Using the chgnet package at the CHGNet 0.3.0 level, the lattice parameter a and density were obtained for 17 crystals of space group P-43m. They are listed below. The mean atomic mass needs no calculation beyond the formula itself.

| crystal | a (Å) | density (g/cm³) | mean atomic mass (u) |
|---|---|---|---|
| Si7C | 5.166 | 2.5 | 26.08 |
| Al3GaP4 | 5.512 | 2.7 | 34.32 |
| Al3InP4 | 5.597 | 3.0 | 39.96 |
| AlGa3P4 | 5.498 | 3.6 | 45.01 |
| MnInF4 | 4.840 | 3.6 | 40.96 |
| Si3GeC4 | 4.427 | 3.9 | 25.62 |
| AlIn3P4 | 5.808 | 4.2 | 61.92 |
| Ga4P3N | 5.271 | 4.4 | 48.23 |
| Ga3AlAs4 | 5.743 | 4.7 | 66.98 |
| SiGe7 | 5.723 | 4.8 | 67.06 |
| MgCu3O4 | 4.560 | 4.9 | 34.87 |
| Ge7Sn | 5.876 | 5.1 | 78.39 |
| Ga4As3N | 5.479 | 5.2 | 64.71 |
| In4SbAs3 | 6.293 | 5.4 | 100.73 |
| ZnHg3S4 | 5.873 | 6.5 | 99.42 |
| Hf3TiO8 | 5.075 | 9.0 | 59.28 |
| Hf3GeO8 | 5.068 | 9.4 | 61.34 |

Of all the entries, In4SbAs3 has the largest lattice parameter a, at 6.293 Å. The smallest is that of Si3GeC4, at 4.427 Å. Where the lattice parameter a is larger, the mean atomic mass is mostly higher too.

Compare Al3GaP4 with Hf3GeO8: the lattice parameter a is 5.512 Å and 5.068 Å respectively, so Al3GaP4 has the larger lattice parameter a, yet its mean atomic mass is lower (34.32 u against 61.34 u). Al3InP4 and Hf3TiO8 are a further exception. Al3InP4 has the larger lattice parameter a (5.597 Å against 5.075 Å), yet its mean atomic mass of 39.96 u is lower than that of Hf3TiO8, which is 59.28 u. With almost equal lattice parameters a, 5.512 Å for Al3GaP4 and 5.479 Å for Ga4As3N, the two still differ clearly in mean atomic mass (34.32 u, 64.71 u). The 3 crystals that contain oxygen have a mean lattice parameter a of 4.901 Å. The others average 5.508 Å.